Volumes per atom, computed for crystals of space group P4/mmm

Values of volumes per atom for 12 crystals of space group P4/mmm are given below. They were computed with the unnamed code using r2SCAN. Mean atomic mass is derived from the formula, not from the calculations.

| crystal | mean atomic mass (u) | volume per atom (Å³) |
|---|---|---|
| CdPbTe2 | 144 | 31.51 |
| CuPtS2 | 81 | 15.22 |
| CrPdPt2 | 137 | 14.73 |
| LiZnPt6 | 155 | 14.53 |
| RhMo | 99 | 14.48 |
| InNi2Au | 107 | 14.36 |
| Ta2CoCu | 121 | 14.23 |
| ZrNbPb2O6 | 69 | 13.90 |
| Al2CuRh3 | 71 | 13.03 |
| BaGe2PbO6 | 59 | 11.67 |
| ZrSiN2 | 37 | 11.40 |
| Nb2CN | 53 | 10.98 |

Crystals with a larger volume per atom tend to have a higher mean atomic mass. The tendency does not hold for CuPtS2 compared with Ta2CoCu. Although CuPtS2 has the larger volume per atom (15.22 Å³, against 14.23 Å³ for Ta2CoCu), its mean atomic mass of 81 u is lower than the 121 u of Ta2CoCu. The 3 crystals that contain lead have a mean volume per atom of 19.03 Å³. For the others, the mean is 13.66 Å³.